Using PBEsol in the unnamed plane-wave code, we calculated the maximum shift of a host atom, maximum atomic spin moment and outward shift of the neighbours of 12 point defects in crystals that contain oxygen, and the results are listed below.

| crystal | crystal structure | defect | max. shift of a host atom (Å) | max. spin moment of an atom (μB) | mean outward shift of neighbours (Å) |
|---|---|---|---|---|---|
| Ba2LaTaO6 | Pmm2 | La-on-Ba antisite, cell of 30 atoms | 0.768 | 0.06 | -0.1 |
| ZnIn2O4 | spinel | Zn-on-In antisite, cell of 28 atoms | 0.092 | 0.11 | -0.1 |
| Al2O3 | R3m | Al vacancy (5-fold site), cell of 34 atoms | 0.225 | 0.37 | 0.1 |
| HfTi2VO8 | Pm | Hf-on-Ti antisite (site 2 of 2), cell of 24 atoms | 0.188 | 0.77 | 0.1 |
| Sr4SnO6 | R-3c | Sr vacancy (6-fold site), cell of 43 atoms | 0.178 | 0.12 | 0.1 |
| SrAu2O4 | I4_1/a | Sr vacancy, cell of 27 atoms | 0.115 | 0.13 | 0.1 |
| Mn2FeCuO6 | R3 | O vacancy (3-fold site), cell of 39 atoms | 0.188 | 3.30 | 0.1 |
| NaLaZr2O6 | Imm2 | Na-on-La antisite, cell of 40 atoms | 0.276 | 0.18 | 0.1 |
| NbVO4 | P2_1/c | Nb vacancy, cell of 35 atoms | 0.247 | 1.17 | 0.2 |
| MgTa2O6 | Pmn2_1 | Ta vacancy, cell of 35 atoms | 0.689 | 0.85 | 0.2 |
| ZnNi3O4 | R-3m | Ni vacancy, cell of 31 atoms | 0.216 | 1.33 | 0.2 |
| Na2SeO4 | Fddd | Na-on-Se antisite, cell of 28 atoms | 0.569 | 1.03 | 0.4 |

Crystals with a larger maximum atomic spin moment tend to have a larger outward shift of the neighbours as well, though there are exceptions. Counterexample: the O vacancy in Mn2FeCuO6, maximum atomic spin moment 3.30 μB, outward shift of the neighbours 0.1 Å, against the Ta vacancy in MgTa2O6, maximum atomic spin moment 0.85 μB, outward shift of the neighbours 0.2 Å. The maximum atomic spin moment is larger for the O vacancy in Mn2FeCuO6, the outward shift of the neighbours smaller.